Crystals that contain scandium: band gap and effective electron mass

Below are band gap and effective electron mass of 6 crystals that contain scandium, calculated with LDA using ABINIT. The crystal structures used here were relaxed with PBEsol first. Mean atomic mass comes straight from the formula, not from the calculations. Keep in mind that this type of calculation doesn't establish that every crystal listed can be made. Some are hypothetical.

```
crystal     structure  band gap (eV)  mean atomic mass (u)  electron mass (mₑ)
ScAl2InN4          Pm           2.24                 33.72                 0.3
ScAl2InN4        P3m1           1.62                 33.72                 0.3
ScGa2Cu3O6       C2/m           1.49                 39.25                 0.6
ScAl3O6            R3           5.09                 22.19                 2.4
Na3Sc2InS6       C2/m           1.51                 38.84                 0.6
ScNbO4           Cmmm           2.10                 33.64                 0.8
```

At 5.09 eV, the band gap of ScAl3O6 is the largest here. The band gap of ScGa2Cu3O6, 1.49 eV, is the smallest. Crystals with a larger band gap mostly have a lower mean atomic mass. One exception is ScAl2InN4 (Pm). Its band gap is larger than that of ScNbO4 (2.24 eV vs 2.10 eV), but its mean atomic mass is higher (33.72 u vs 33.64 u). Averaged over the 3 crystals that contain aluminium, the band gap is 2.98 eV, against 1.70 eV for the rest.